Crystals of space group Pmm2 that contain sulfur: mean nearest-neighbour distance, minimum optical phonon frequency and maximum zone-centre phonon frequency without LO shift

This entry collects 10 crystals of space group Pmm2 that contain sulfur. For each one, the mean nearest-neighbour distance, minimum optical phonon frequency and maximum zone-centre phonon frequency without LO shift were calculated with PET-MAD-S 1.6, and the runs were done in UPET.

```
crystal	mean nearest-neighbour distance (Å)	min. optical phonon at Γ (cm⁻¹)	max. phonon at Γ, no LO shift (cm⁻¹)
CdPb3Te3S	2.8271	-27.8	207
MgCdHg2S4	2.5057	23.4	345
Mg3CdTe3S	2.6483	36.8	320
Cd4SeS3	2.5580	38.4	290
ZnPbSeS	2.5676	43.1	249
TlCuSeS	2.4083	45.3	260
ScCuSeS	2.3786	57.0	349
Zn4TeSe2S	2.4256	60.4	297
ZnGeCS	2.0621	132.2	713
MgGeCS	2.1035	146.0	692
```

The mean nearest-neighbour distance mostly runs against the minimum optical phonon frequency. Crystals whose minimum optical phonon frequency is higher generally show a smaller mean nearest-neighbour distance. A case that breaks the pattern is ZnPbSeS. Its minimum optical phonon frequency of 43.1 cm⁻¹ is higher than the 23.4 cm⁻¹ of MgCdHg2S4, and yet its mean nearest-neighbour distance, at 2.5676 Å, is larger than the 2.5057 Å of MgCdHg2S4. The mean nearest-neighbour distance spans a range from 2.0621 Å for ZnGeCS up to 2.8271 Å for CdPb3Te3S, which mark the smallest and largest values in the set. In the phonon table, a negative frequency stands for an imaginary one. An imaginary frequency means the structure is not stable in this form.